### Computed maximum atomic spin moment and formation energy of selected crystals of space group Cmcm

The maximum atomic spin moment and formation energy shown for the following 12 crystals of space group Cmcm were obtained by calculation, with PBE+U as the method and VASP 6.6.1 as the code.

```
crystal,max. spin moment of an atom (μB),formation energy (eV/atom)
NiWO3F2,1.84,-2.199
Rb3VSi2O7,1.89,-2.667
VCu2OF4,1.91,-2.094
FeMoO3F2,3.77,-2.259
EuNi5As3,6.71,-0.527
Eu3WC7,6.74,0.378
KGd2CuS4,6.86,-1.893
RbGd2CuS4,6.86,-1.882
CsGd2CuS4,6.86,-1.869
CsGdMnSe3,6.87,-1.578
GdZn2Al2Ni,6.92,-0.362
GdGa3Co2,6.94,-0.438
```

On the whole, the maximum atomic spin moment and the formation energy rise together: a larger maximum atomic spin moment mostly goes with a higher formation energy. Compare CsGdMnSe3 with Eu3WC7: the maximum atomic spin moment is 6.87 μB for CsGdMnSe3 and 6.74 μB for Eu3WC7, so CsGdMnSe3 has the larger maximum atomic spin moment. Its formation energy, however, is lower, -1.578 eV/atom against 0.378 eV/atom. Taking only the 4 crystals that contain oxygen, the formation energy averages -2.305 eV/atom. The remaining crystals average -1.021 eV/atom.